## Crystals that contain tellurium: calculated band gap and effective electron mass

Calculated values of the band gap and effective electron mass are presented for 10 crystals that contain tellurium. The calculations were carried out with GPAW at the r2SCAN level. The mean atomic mass requires no calculation, as it is fixed by the chemical formula.

| crystal | structure | band gap (eV) | electron mass (mₑ) | mean atomic mass (u) |
|---|---|---|---|---|
| Zn12Te10SeS | P1 | 1.7 | 0.1 | 90.48 |
| LiBiTe2 | I4_1/amd | 0.5 | 0.1 | 117.78 |
| Cd5Te3Se2 | Cm | 1.0 | 0.1 | 110.28 |
| Pb2TeO5 | C2/m | 2.0 | 0.6 | 77.75 |
| Rb5AgTe3 | P-62m | 1.4 | 0.3 | 102.00 |
| Zn4TeSe2S | Pmm2 | 1.5 | 0.1 | 72.39 |
| CdSnTe2 | R3m | 0.8 | 0.5 | 121.58 |
| Zn3CdTe2Se2 | Cmm2 | 1.2 | 0.1 | 90.21 |
| NaGaTe2 | I-42d | 2.0 | 0.2 | 86.98 |
| MgCdTe2 | P3m1 | 1.9 | 0.1 | 97.98 |

- A larger band gap is, for the most part, accompanied by a lower mean atomic mass.
- One exception is NaGaTe2 relative to Zn4TeSe2S. The band gap is 2.0 eV for NaGaTe2 and 1.5 eV for Zn4TeSe2S, but the mean atomic mass of NaGaTe2, 86.98 u, is higher than the 72.39 u of Zn4TeSe2S.
- The tendency is broken too by MgCdTe2 relative to Zn3CdTe2Se2: despite the larger band gap of MgCdTe2 (1.9 eV, against 1.2 eV for Zn3CdTe2Se2), the mean atomic mass of MgCdTe2 (97.98 u) is higher than that of Zn3CdTe2Se2 (90.21 u).